Using SG4 in VASP 6.6.1, we obtain the density and mean nearest-neighbour distance of 10 crystals of space group P4/mmm. The table below lists the results.

| crystal | density (g/cm³) | mean nearest-neighbour distance (Å) |
|---|---|---|
| AgPd | 11.48 | 2.7813 |
| AlPt | 12.90 | 2.6481 |
| Ti3Ni2Mo | 7.09 | 2.6071 |
| TaCuIr2 | 18.38 | 2.6806 |
| NbCo2Rh | 10.43 | 2.5970 |
| SnPbTe2 | 7.58 | 3.1676 |
| AlCuPd2 | 9.39 | 2.6196 |
| In2SeS | 6.15 | 2.8349 |
| Ti3Rh2Mo | 8.36 | 2.6495 |
| Al2PtRu | 10.76 | 2.6002 |

In this table, the mean nearest-neighbour distance does not follow the density in any clear way. The mean nearest-neighbour distance is largest for SnPbTe2, at 3.1676 Å, and smallest for NbCo2Rh, at 2.5970 Å.